Table of density of states near the Fermi level and net spin moment per atom for crystals that contain cobalt

Using r2SCAN as implemented in GPAW 26.7.0, the density of states near the Fermi level and net spin moment per atom of 9 crystals that contain cobalt were calculated. The results are shown below. Structural relaxation had been done earlier, with PBE. Unlike the other columns, the mean atomic mass comes from the formula alone and not from the calculations.

| crystal | structure | DOS within 0.2 eV of the Fermi level (states/eV per atom) | mean atomic mass (u) | net moment per atom (μB) |
|---|---|---|---|---|
| CaFeCoBi2 | I-4m2 | 0.55 | 114.6 | 1.0 |
| CaFeCoSb2 | I-4m2 | 0.49 | 79.7 | 0.7 |
| CoMoGe | P-62m | 0.55 | 75.8 | 0.6 |
| Hf2CoNi3Si4 | C222 | 0.41 | 70.4 | 0.1 |
| MnCoNiPd | Pmm2 | 0.52 | 69.7 | 1.7 |
| YCo4Si | P-6m2 | 0.72 | 58.8 | 0.9 |
| CoCu2SnS4 | I-42m | 0.07 | 54.1 | 0.4 |
| ScCo4Si | P-6m2 | 0.66 | 51.5 | 0.9 |
| FeCoB2 | Pmn2_1 | 0.45 | 34.1 | 0.3 |

In general, the net spin moment per atom tends to be larger where the density of states near the Fermi level is higher, though not in every case. YCo4Si goes against this trend. Its density of states near the Fermi level is higher than that of MnCoNiPd, 0.72 states/eV per atom against 0.52 states/eV per atom. Yet its net spin moment per atom is smaller, 0.9 μB against 1.7 μB. MnCoNiPd shows the largest net spin moment per atom in the table (1.7 μB), while the smallest belongs to Hf2CoNi3Si4 (0.1 μB).

Whether each of these crystals can actually be made is not decided by such calculations, and some exist only on paper.